The table below lists the density and volume per atom of 7 crystals of space group P4/mmm, calculated with r2SCAN in the unnamed code. Unlike the other columns, the mean atomic mass comes from the formula alone, not from the calculations.

| crystal | mean atomic mass (u) | density (g/cm³) | volume per atom (Å³) |
|---|---|---|---|
| Al2Ir | 82.1 | 8.1 | 16.9 |
| Ti2AlW | 76.6 | 7.9 | 16.1 |
| HfFePd6 | 109.1 | 12.0 | 15.1 |
| TiIr2W | 154.0 | 17.2 | 14.9 |
| Re3MoO12 | 52.9 | 6.6 | 13.2 |
| Sr2TiRuO6 | 42.0 | 5.8 | 12.0 |
| ZrHf2TiC2N2 | 68.5 | 9.7 | 11.7 |

The highest density in the table, 17.2 g/cm³, is found for TiIr2W. At the other end, Sr2TiRuO6 has the lowest density, 5.8 g/cm³. Crystals with a higher density tend to have a higher mean atomic mass as well, though not without exceptions. ZrHf2TiC2N2 goes against the trend when set beside Al2Ir. Its density is higher, 9.7 g/cm³ against 8.1 g/cm³, while its mean atomic mass is lower, 68.5 u against 82.1 u. Although its atoms are heavier, Al2Ir is the less dense of the two because they take up more room, 16.9 Å³ per atom against 11.7 Å³ for ZrHf2TiC2N2.